Crystals that contain oxygen: formation energy, volume per atom and net spin moment per atom

Each row gives one of 10 crystals that contain oxygen, with the formation energy, volume per atom and net spin moment per atom calculated with PBE+U in VASP 6.6.1.

| crystal | formation energy (eV/atom) | volume per atom (Å³) | net moment per atom (μB) |
|---|---|---|---|
| K2FeSi2O6 (C222_1) | -2.68 | 15.6 | 0.36 |
| Rb2NiP2O7 (Cm) | -2.43 | 14.7 | 0.17 |
| TiZnFeO4 (P4_122) | -2.41 | 11.5 | 0.00 |
| V2NiPb2O8 (P2_1/m) | -1.96 | 15.5 | 0.00 |
| VCrNi2O6 (P2_1/m) | -1.78 | 9.8 | 0.10 |
| Rb3KCr2O5 (C2/c) | -1.78 | 20.7 | 0.00 |
| CrTl2O2F (P-3m1) | -1.68 | 15.5 | 0.50 |
| Rb3K2Fe3O6 (I-42d) | -1.58 | 20.0 | 0.21 |
| VAuO4 (C2/c) | -1.55 | 17.6 | 0.00 |
| NaGdNi6O8 (R3) | -1.39 | 11.4 | 0.44 |

A near match in volume per atom (11.5 Å³ for TiZnFeO4, 11.4 Å³ for NaGdNi6O8) comes with a clear gap in net spin moment per atom (0.00 μB against 0.44 μB). In this table, the volume per atom and the net spin moment per atom show no clear relation. A mean net spin moment per atom of 0.03 μB holds for the 3 crystals that contain vanadium, and one of 0.24 μB for the others.